# Calculated density of states near the Fermi level and lattice parameter a of crystals with the rock-salt structure

Calculations with PW91, run in VASP, provide the density of states near the Fermi level and lattice parameter a of the 14 crystals with the rock-salt structure listed below.

```
crystal,DOS within 0.2 eV of the Fermi level (states/eV per atom),a (Å)
InBi,0.7,6.33
SnSb,0.5,6.20
InSb,0.7,6.15
InAs,0.6,5.75
SnP,0.3,5.60
InP,0.6,5.54
GaAs,0.6,5.40
NbP,0.8,5.10
WP,1.1,4.97
ZrN,0.3,4.60
HfN,0.3,4.54
NbC,0.4,4.51
TiN,0.4,4.25
VN,0.9,4.13
```

Within this set, the density of states near the Fermi level does not follow the lattice parameter a in any recognizable way. Those 4 crystals in the table that contain nitrogen average 4.38 Å in lattice parameter a, while the others average 5.55 Å. The extremes of the lattice parameter a in this set are InBi, at 6.33 Å, and VN, at 4.13 Å, the former being the largest and the latter the smallest.